### Computed values: effective electron mass and band gap of crystals of space group I4/mmm

The table covers 21 crystals of space group I4/mmm. Its columns give the effective electron mass and band gap, computed with PBEsol in Quantum ESPRESSO.

```
crystal	electron mass (mₑ)	band gap (eV)
Ba3Pb2O7	0.31	0.4
Ba2ZnN2	0.88	0.4
CsAuI2Cl	0.15	0.4
Mg3Cd2O5	0.23	0.8
NaBrF	0.66	0.8
Ca5Te4O	0.45	1.0
Sc2SeO2	2.91	1.1
K2Na2Cl2O	0.44	1.2
KCuO	0.51	1.3
Ba2SrCaTi4O12	0.55	1.8
Li3SbO4	0.58	1.9
Na2La2Ti3O10	0.59	2.1
Ba4ZrTiSn2O12	0.31	2.2
BaLi2Ta2O7	0.42	2.2
Li2Ta2PbO7	0.45	2.3
Ba3Y2O6	1.29	2.6
K2MgH4	0.45	3.4
Zr3Hf2O10	0.86	3.4
Na3Ca2Cl7	0.55	3.6
Ca2SiO4	0.61	4.3
K3Ca2Cl7	0.46	4.7
```

Sc2SeO2 has the largest effective electron mass in the table, at 2.91 mₑ. CsAuI2Cl has the smallest effective electron mass, at 0.15 mₑ. These crystals show no clear relation between effective electron mass and band gap.